This table holds calculated values, not measured ones: the Poisson's ratio, density, longitudinal speed of sound and Debye temperature of 12 elemental crystals, obtained with MACE-MPA-0 in MACE.

\begin{tabular}{lrrrr}
\hline
crystal & Poisson's ratio & density (g/cm³) & longitudinal speed of sound (km/s) & elastic Debye temperature (K) \\
\hline
Au (hcp) & 0.4201 & 18.08 & 3.04 & 145.2 \\
Sb (Pm-3m) & 0.2781 & 6.75 & 3.42 & 202.3 \\
Ag (fcc) & 0.3562 & 9.94 & 3.44 & 207.6 \\
V (bcc) & 0.4472 & 6.40 & 5.76 & 255.3 \\
Ge (Pm-3m) & 0.3098 & 6.05 & 4.06 & 261.7 \\
Ge (P4\_32\_12) & 0.2606 & 5.49 & 4.53 & 304.8 \\
Ge (diamond) & 0.2578 & 5.16 & 5.02 & 331.7 \\
Sc (fcc) & 0.2743 & 3.02 & 5.27 & 334.6 \\
Os (hcp) & 0.2212 & 22.18 & 6.10 & 496.3 \\
Co (fcc) & 0.2814 & 8.98 & 6.22 & 513.0 \\
Ru (hcp) & 0.2478 & 12.10 & 7.28 & 580.2 \\
C (Ia-3) & 0.0341 & 3.63 & 17.28 & 2201.9 \\
\hline
\end{tabular}

The highest density in the table belongs to Os, at 22.18 g/cm³, and the lowest to Sc, at 3.02 g/cm³. As far as this table goes, the Debye temperature does not follow the density in any recognisable way.